PBEsol calculations performed in FLEUR provide the band gaps of the 7 crystals of space group R3m that contain fluorine collected here. The mean atomic mass is not a result of the calculations but follows directly from the chemical formula.

```
crystal  mean atomic mass (u)  band gap (eV)
SmYO2F2                  51.5           0.00
Co2NF                    37.7           0.00
Hg2PF                   112.8           0.00
SrCdNF                   58.3           0.56
SrPbNF                   82.0           1.50
SrCaNF                   40.2           1.79
LuYO2F2                  55.6           5.07
```

A comparison of the band gap and mean atomic mass columns reveals no consistent trend.

Compared with measurement, band gaps from PBEsol are usually too small.